Below are the mean nearest-neighbour distance and formation energy of 20 crystals that contain germanium. Each value was computed with PET-OMat-S in UPET 0.3.1.

```
crystal              mean nearest-neighbour distance (Å)  formation energy (eV/atom)
GeSnPb6C4 (C2)                                    2.4450                        1.17
Ge3C (P6_3mc)                                     2.1388                        0.55
GeSn6C (Cm)                                       2.4784                        0.39
Si5Ge2C (I-4)                                     2.1174                        0.10
Si7Ge4Sn3 (Cm)                                    2.4480                        0.09
Si3Ge5 (P3m1)                                     2.4240                        0.02
SiGe3 (R3m)                                       2.4411                        0.02
GeSb2Te2S2 (Imm2)                                 2.6117                       -0.07
Cd2GeSnAs4 (Aem2)                                 2.5575                       -0.07
Fe3Ge2 (P-6m2)                                    2.3903                       -0.07
Ru3MoGe4 (R3)                                     2.4561                       -0.19
HfVSiGe (Pmm2)                                    2.5669                       -0.26
Ge4Se5S3 (C2)                                     2.3163                       -0.28
Ta3Si5Ge (Cm)                                     2.6933                       -0.35
HfNbGe2 (R-3m)                                    2.6609                       -0.36
MgHg3Ge2Se8 (C2)                                  2.4933                       -0.37
Nb2MoSi5Ge (Cm)                                   2.6547                       -0.40
ZrGe (NiAs type)                                  2.7895                       -0.59
BaGe (Cmcm)                                       3.0779                       -0.61
Ti4Pd3PtGe4 (P-43m)                               2.5806                       -0.68
```

There is a general tendency for the formation energy to be lower where the mean nearest-neighbour distance is larger. GeSn6C and Ge4Se5S3 run against this tendency. Although the mean nearest-neighbour distance of GeSn6C is larger, 2.4784 Å as against 2.3163 Å, its formation energy (0.39 eV/atom) is higher than that of Ge4Se5S3 (-0.28 eV/atom). The mean nearest-neighbour distance ranges from 2.1174 Å for Si5Ge2C to 3.0779 Å for BaGe.

Such calculations leave open whether all these crystals can be made. Several of them exist only on paper.